### Computed change in volume per atom and distance to the site's neighbours for point defects in crystals that contain gallium

Calculations with PBE in VASP provided the change in volume per atom and distance to the site's neighbours of the 11 point defects in crystals that contain gallium listed here.

| crystal | crystal structure | defect | change in volume (%) | mean distance to neighbours (Å) |
|---|---|---|---|---|
| AlGa5Sb5As | Cm | 20% Sn | 5.14 | 2.822 |
| GaP | zinc blende | 25% Mg | 4.53 | 2.496 |
| GaIn3O6 | R3 | Pb-doped, cell of 40 atoms | 3.54 | 2.281 |
| MgGa2O4 | spinel | In-doped, cell of 28 atoms | 2.75 | 2.167 |
| Ga5InN6 | Pm | 16.7% C | 1.69 | 2.035 |
| Al2GaP3 | P3m1 | 16.7% Si | 1.61 | 2.488 |
| AlGa5P6 | P3m1 | 5% Sn | 1.36 | 2.534 |
| Sc2AlGaIn2N6 | Pmm2 | Hg-doped, cell of 24 atoms | 1.25 | 2.408 |
| Al2GaN3 | P6_3mc | 5.56% C | 0.74 | 1.964 |
| GaIn2Sb3 | I-4m2 | Si-doped, cell of 30 atoms | 0.19 | 2.682 |
| GaInSb2 | P3m1 | 5.56% Sn | 0.01 | 2.769 |

- The distance to the site's neighbours ranges from 1.964 Å for Al2GaN3 with 5.56% C to 2.822 Å for AlGa5Sb5As with 20% Sn.
- For these crystals, the change in volume per atom and the distance to the site's neighbours appear unrelated.
- The mean distance to the site's neighbours is 2.758 Å for the 3 crystals that contain antimony and 2.297 Å for all others.